Worked example with crystals of space group R3m that contain sulfur: minimum direct gap and density

In this example, SIESTA and PBEsol were used to calculate the minimum direct gap and density for 11 crystals of space group R3m that contain sulfur, and the results are collected in the table below. Calculations of this kind do not tell us whether all of these crystals can be made, and some of them exist only on paper.

```
crystal      minimum direct gap (eV)  density (g/cm³)
Zn2SeS                         1.538            4.726
MgS                            3.344            2.028
Zn3Cd2Se2S3                    1.326            4.841
Mg2Cd2HgS5                     1.044            4.333
Cd2SnPb2S5                     0.499            6.609
Mg5Se2S3                       2.633            2.548
Cu3TeS3Cl                      0.849            4.735
ZnHg2PbS4                      0.666            6.380
Zn5CdS6                        1.737            4.282
CdHgS2                         0.286            6.190
Zn5Te4S                        0.571            5.370
```

The highest density belongs to Cd2SnPb2S5, at 6.609 g/cm³. At the other end sits MgS, whose density of 2.028 g/cm³ is the lowest in the table. One trend stands out: when the density is higher, the minimum direct gap is in most cases smaller. Exceptions do occur, such as Zn2SeS compared with Mg2Cd2HgS5. With 4.726 g/cm³ against 4.333 g/cm³, Zn2SeS has the higher density, but its minimum direct gap (1.538 eV) is larger than that of Mg2Cd2HgS5 (1.044 eV). The 3 crystals that contain magnesium have a mean density of 2.970 g/cm³. For the others, the mean is 5.392 g/cm³.